Calculated mean nearest-neighbour distance and minimum direct gap of crystals of space group P6_3mc

Below are the mean nearest-neighbour distance and minimum direct gap of 13 crystals of space group P6_3mc. None of these numbers comes from experiment. They were all calculated in VASP at the PBEsol level.

| crystal | mean nearest-neighbour distance (Å) | minimum direct gap (eV) |
|---|---|---|
| AlGa2Sb3 | 2.652 | 0.20 |
| Zn2TeS | 2.403 | 0.25 |
| AlInCO | 1.978 | 0.28 |
| CdSe | 2.639 | 0.48 |
| KMgSb | 3.038 | 0.58 |
| AlBiO4 | 1.774 | 0.76 |
| Mg2Pd3O8 | 1.981 | 0.78 |
| MgZn4O5 | 1.973 | 1.00 |
| ZnSe | 2.440 | 1.26 |
| LiMgSb | 2.848 | 1.32 |
| Mg2ZnO3 | 1.974 | 2.00 |
| YAlCO | 1.997 | 2.11 |
| MgS | 2.444 | 3.33 |

Now compare minimum direct gap and mean nearest-neighbour distance. In this table there is no clear relation between them. For KMgSb the mean nearest-neighbour distance is 3.038 Å. No crystal in the table goes above that. For AlBiO4 it is 1.774 Å, and none goes below.